Computed mean nearest-neighbour distance and electron affinity for a set of films with (010) faces

For 11 films with (010) faces, the mean nearest-neighbour distance and electron affinity were determined by calculation. The method was PBEsol and the code was SIESTA.

```
crystal      crystal structure                     film  mean nearest-neighbour distance (Å)  electron affinity (eV)
TaSeN(010)              P2_1/c                    8.6 Å                                2.177                   5.866
HfO2(010)               P2_1/c                    5.2 Å                                1.966                   1.359
ZrO2(010)                 Pnma                    4.0 Å                                1.958                   2.413
CaCl2(010)                Pnnm                   19.2 Å                                2.699                   2.423
Nb2O5(010)                Pmmn                   19.5 Å                                1.874                   4.705
CdSb(010)                 Pbca                    8.4 Å                                2.800                   3.849
NaInI2(010)                  –  12 Å, Na at the surface                                3.176                   2.557
Bi2O3(010)              P2_1/c                   12.1 Å                                2.186                   3.092
PbF2(010)                 Pnma                    7.7 Å                                2.384                   2.158
InTlI2(010)                  –  12 Å, Tl at the surface                                3.268                   2.718
CaF2(010)               Pmc2_1                   12.5 Å                                2.236                   1.934
```

Comparison of the mean nearest-neighbour distance with the electron affinity reveals no consistent trend across these crystals. Despite an almost identical mean nearest-neighbour distance, at 2.177 Å for TaSeN(010) and 2.186 Å for Bi2O3(010), the two crystals differ markedly in electron affinity: 5.866 eV against 3.092 eV.